The table lists the mean nearest-neighbour distance, minimum optical phonon frequency and formation energy of 9 crystals that contain nitrogen. All values were calculated with MACE-MPA-0 in MACE.

| crystal | structure | mean nearest-neighbour distance (Å) | min. optical phonon at Γ (cm⁻¹) | formation energy (eV/atom) |
|---|---|---|---|---|
| Li3N | ReO3 type | 1.94 | 224 | -0.382 |
| Zr3N | R-3c | 2.27 | 91 | -0.945 |
| Sr4CoCuN4 | C2/m | 2.09 | 91 | -0.545 |
| Ga3SbN4 | Cm | 1.99 | 61 | -0.060 |
| HgSiN2 | P3m1 | 1.88 | 58 | 0.145 |
| Ta2WN3 | P-6 | 2.05 | 35 | -0.708 |
| Ga2In3AsN4 | Imm2 | 2.14 | 32 | -0.087 |
| Zr2HfTiN2 | Amm2 | 2.18 | 31 | -1.250 |
| SrSn6N8 | Imm2 | 2.08 | -39 | 0.098 |

The mean nearest-neighbour distance and the formation energy tend to move in opposite directions. This holds for most entries. An exception appears with Ga2In3AsN4 and Ta2WN3. With 2.14 Å, Ga2In3AsN4 has the larger mean nearest-neighbour distance, while Ta2WN3 has 2.05 Å. The formation energy of Ga2In3AsN4, -0.087 eV/atom, is higher than the -0.708 eV/atom of Ta2WN3. The highest formation energy in the table belongs to HgSiN2, with 0.145 eV/atom. The lowest belongs to Zr2HfTiN2, with -1.250 eV/atom. Negative entries in the phonon table stand for imaginary frequencies. An imaginary frequency means that the structure is not stable in this form.